We calculated Young's modulus, transverse speed of sound and density for 6 crystals that contain nitrogen with PET-OMat-S in UPET, and the results are collected in the table below.

| crystal | structure | Young's modulus (GPa) | transverse speed of sound (km/s) | density (g/cm³) |
|---|---|---|---|---|
| Ti4Cr2CN | P-3m1 | 67.29 | 2.115 | 5.23 |
| In3As2N | I-4m2 | 74.05 | 2.220 | 5.77 |
| Hf3CN2 | Cmcm | 399.30 | 3.487 | 13.31 |
| CrWPN | P3m1 | 348.84 | 3.691 | 10.26 |
| TaMoN2 | P6_3/mmc | 589.56 | 4.468 | 12.06 |
| Nb3CrN4 | Imm2 | 449.11 | 4.852 | 7.68 |

Sorting by Young's modulus mostly sorts by transverse speed of sound as well: crystals with a higher Young's modulus generally show a higher transverse speed of sound. Hf3CN2 and CrWPN are a case where it does not hold. Hf3CN2 has 399.30 GPa for Young's modulus and CrWPN has 348.84 GPa, yet the transverse speed of sound of Hf3CN2 is lower, at 3.487 km/s against 3.691 km/s. The highest transverse speed of sound in the table belongs to Nb3CrN4, at 4.852 km/s, and the lowest to Ti4Cr2CN, at 2.115 km/s.